The table lists the density of states near the Fermi level, lattice parameter c and formation energy of 9 crystals of space group Pmm2 that contain iodine. All values come from calculations with LDA in CP2K. Such calculations do not reveal whether each of these crystals can be made. A few of them exist only on paper.

| crystal | DOS within 0.2 eV of the Fermi level (states/eV per atom) | c (Å) | formation energy (eV/atom) |
|---|---|---|---|
| MgNiPI | 0.713 | 5.97 | −0.256 |
| MgCuPI | 0.517 | 6.31 | −0.316 |
| ZrMoPI | 0.438 | 6.87 | −0.528 |
| Cr2AsIBr2 | 0.319 | 7.30 | −0.452 |
| Cr2PIBr2 | 0.314 | 7.33 | −0.466 |
| Cr2SbIBr2 | 0.512 | 7.62 | −0.422 |
| Cr2BiIBr2 | 0.474 | 7.65 | −0.396 |
| Cr2SeI2O | 0.450 | 8.31 | −0.758 |
| CdGeI2O2 | 0.236 | 9.46 | −1.019 |

As a rule, the density of states near the Fermi level is higher where the formation energy is higher, with some exceptions. Cr2AsIBr2 runs against this trend. Its formation energy is higher than that of Cr2SeI2O (−0.452 eV/atom against −0.758 eV/atom), yet its density of states near the Fermi level is lower (0.319 states/eV per atom against 0.450 states/eV per atom). The density of states near the Fermi level neither rises nor falls all the way along Cr2PIBr2 0.314 states/eV per atom, Cr2AsIBr2 0.319 states/eV per atom, Cr2SbIBr2 0.512 states/eV per atom, Cr2BiIBr2 0.474 states/eV per atom, where a single element descends its group. Of all entries, MgNiPI has the highest density of states near the Fermi level (0.713 states/eV per atom) and CdGeI2O2 the lowest density of states near the Fermi level (0.236 states/eV per atom).